Worked example: density, formation energy and mean nearest-neighbour distance for crystals that contain bismuth

Each row of the table is one of 14 crystals that contain bismuth. The columns give density, formation energy and mean nearest-neighbour distance, calculated with SCAN and the program VASP 6.6.1.

| crystal | structure | density (g/cm³) | formation energy (eV/atom) | mean nearest-neighbour distance (Å) |
|---|---|---|---|---|
| InBi | R-3m | 9.1 | 0.138 | 3.45 |
| InTlBi2 | P4/mmm | 10.1 | 0.065 | 3.38 |
| BiSb3 | R-3m | 7.5 | 0.017 | 2.96 |
| YPdBi | half-Heusler | 9.1 | −1.131 | 2.88 |
| BiSb6As | R3m | 7.0 | 0.028 | 2.85 |
| Sr6BiSbN2 | Fm-3m | 5.2 | −1.071 | 2.82 |
| In4BiSbP2 | Pmm2 | 5.8 | −0.157 | 2.66 |
| Ca6SiBiN2 | Fm-3m | 3.7 | −0.970 | 2.62 |
| Bi2SeO2 | I4/mmm | 9.5 | −0.927 | 2.51 |
| B2BiAs | P-4m2 | 7.5 | 0.503 | 2.18 |
| ZrPbBi2O6 | Pmm2 | 7.8 | −1.787 | 2.14 |
| MgBi2O6 | P-42_1m | 7.6 | −1.241 | 2.06 |
| Sc2AlBiO6 | P-6m2 | 5.4 | −2.800 | 2.04 |
| LaAl2BiO6 | P-3m1 | 6.3 | −2.744 | 1.96 |

Look at the column for the formation energy. Its largest entry, 0.503 eV/atom, is that of B2BiAs. Its smallest entry, −2.800 eV/atom, is that of Sc2AlBiO6. Next we compare the formation energy with the mean nearest-neighbour distance. Crystals with a higher formation energy mostly have a larger mean nearest-neighbour distance as well.

An exception to the trend: B2BiAs has a higher formation energy than YPdBi (0.503 eV/atom against −1.131 eV/atom), but a smaller mean nearest-neighbour distance (2.18 Å against 2.88 Å). Consider only the 5 crystals that contain oxygen. Their mean formation energy comes to −1.900 eV/atom. The remaining crystals give a mean of −0.286 eV/atom.